# Calculated effective electron mass and band gap of crystals of space group I-4m2

Using PBE as implemented in SIESTA, we computed the effective electron mass and band gap of 16 crystals of space group I-4m2. The table below summarizes these values. The crystal structures used here had been relaxed beforehand with a different method, PBEsol. No calculation is needed for the mean atomic mass, which follows from the formula of each crystal.

| crystal | electron mass (mₑ) | mean atomic mass (u) | band gap (eV) |
|---|---|---|---|
| ZrHfC2O8 | 1.70 | 35.14 | 4.22 |
| ZrHfTi2O8 | 1.25 | 41.12 | 3.49 |
| ZrTi2GeO8 | 1.02 | 32.30 | 1.70 |
| LaTaSiGeO8 | 0.60 | 45.71 | 3.08 |
| ZrHfGe2O8 | 0.51 | 45.25 | 4.24 |
| Y2MoGeS8 | 0.50 | 50.24 | 0.60 |
| LaTaGe2O8 | 0.44 | 49.43 | 3.03 |
| AlB2PN2 | 0.35 | 17.93 | 1.00 |
| YSc2InN4 | 0.28 | 43.71 | 0.71 |
| Si9Ge | 0.27 | 32.54 | 0.51 |
| YSc2GaN4 | 0.26 | 38.07 | 0.59 |
| LaMg2TaN4 | 0.23 | 53.06 | 0.37 |
| YSc2AlN4 | 0.21 | 32.73 | 0.37 |
| MgCd4S5 | 0.17 | 63.42 | 1.65 |
| MgCd4Te5 | 0.09 | 111.19 | 1.16 |
| Cd5TeSe2S2 | 0.08 | 91.17 | 0.68 |

There is a broad tendency for the effective electron mass to be larger in crystals whose band gap is larger. An exception is MgCd4S5: its band gap is larger than that of Y2MoGeS8 (1.65 eV against 0.60 eV), yet its effective electron mass is smaller (0.17 mₑ against 0.50 mₑ). Band gaps calculated with PBE are usually smaller than measured ones. Whether all of these crystals can be made is not something these calculations reveal, and some of them have so far existed only on paper.